# Maximum gap near the Fermi level, distance to the site's neighbours, maximum atomic spin moment and change in volume per atom across a set of point defects in crystals that contain silicon

The table below lists the maximum gap near the Fermi level, distance to the site's neighbours, maximum atomic spin moment and change in volume per atom of 6 point defects in crystals that contain silicon, which I calculated with PBEsol in the unnamed code.

```
crystal	crystal structure	defect	max. gap near the Fermi level (eV)	mean distance to neighbours (Å)	max. spin moment of an atom (μB)	change in volume (%)
MgZnSiO4	Imma	B-doped, cell of 56 atoms	2.9	1.8548	0.082	0.0
MgCdSiSnO6	R3	Cu-doped, cell of 40 atoms	1.4	2.1607	0.611	0.2
Si3N4	I-43d	C-doped, cell of 28 atoms	2.4	1.8219	0.355	1.2
SiO2	C2	5% Sb	3.4	1.9707	0.196	1.8
Si2CO6	C2	25% B	6.0	1.4519	0.146	1.9
Si3CO8	C2	In-doped, cell of 48 atoms	4.6	2.0491	0.162	3.7
```

There was a general tendency for a larger change in volume per atom to go with a larger maximum gap near the Fermi level. One exception was Cu-doped MgCdSiSnO6: its change in volume per atom was larger than that of B-doped MgZnSiO4 (0.2 % against 0.0 %), yet its maximum gap near the Fermi level was smaller (1.4 eV against 2.9 eV). The change in volume per atom ranged from 0.0 % for B-doped MgZnSiO4 up to 3.7 % for In-doped Si3CO8.